For 15 films with (110) faces that contain arsenic, the mean nearest-neighbour distance, ionisation energy and minimum direct gap were calculated with r2SCAN using VASP 6.6.1, and the results are collected in the following table.

\begin{tabular}{lrrrrr}
\hline
crystal & crystal structure & film & mean nearest-neighbour distance (Å) & ionisation energy (eV) & minimum direct gap (eV) \\
\hline
ScAsO4(110) & I4\_1/amd & 9.5 Å & 1.768 & 8.2 & 4.1 \\
Al2AsP(110) & Pmn2\_1 & 3.4 Å & 2.310 & 6.0 & 3.1 \\
AlAs(110) & zinc blende & 8.1 Å & 2.429 & 5.7 & 2.1 \\
Al3As2P(110) & – & 12 Å, P at the surface & 2.393 & 5.6 & 1.9 \\
AlGa2As3(110) & Cmc2\_1 & 11.8 Å & 2.422 & 5.4 & 1.8 \\
CdGeAs2(110) & I-42d & 6.3 Å & 2.454 & 5.3 & 0.7 \\
MgSnAs2(110) & I-42d & 6.5 Å & 2.577 & 5.3 & 0.8 \\
InAs(110) & zinc blende & 4.3 Å & 2.589 & 5.3 & 1.9 \\
MgSiAs2(110) & I-42d & 6.3 Å & 2.376 & 5.3 & 0.6 \\
CdSnAs2(110) & I-42d & 6.5 Å & 2.598 & 5.2 & 0.8 \\
GaAs(110) & zinc blende & 18.4 Å & 2.443 & 5.1 & 1.2 \\
ZnSnAs2(110) & I-42d & 6.2 Å & 2.488 & 5.1 & 0.7 \\
Al3SbAs2(110) & – & 12 Å, Sb at the surface & 2.463 & 4.9 & 1.2 \\
BSi2As(110) & I-42d & 3.6 Å & 1.991 & 4.9 & 0.7 \\
Al3As2N(110) & – & 12 Å, N at the surface & 2.192 & 4.7 & 0.3 \\
\hline
\end{tabular}

At 8.2 eV, the ionisation energy of ScAsO4(110) is highest among these crystals, and at 4.7 eV, that of Al3As2N(110) is lowest. In these crystals, a higher ionisation energy generally goes along with a larger minimum direct gap. Comparing MgSiAs2(110) with Al3SbAs2(110) shows a departure from the tendency: MgSiAs2(110) has the higher ionisation energy (5.3 eV versus 4.9 eV) but the smaller minimum direct gap (0.6 eV versus 1.2 eV).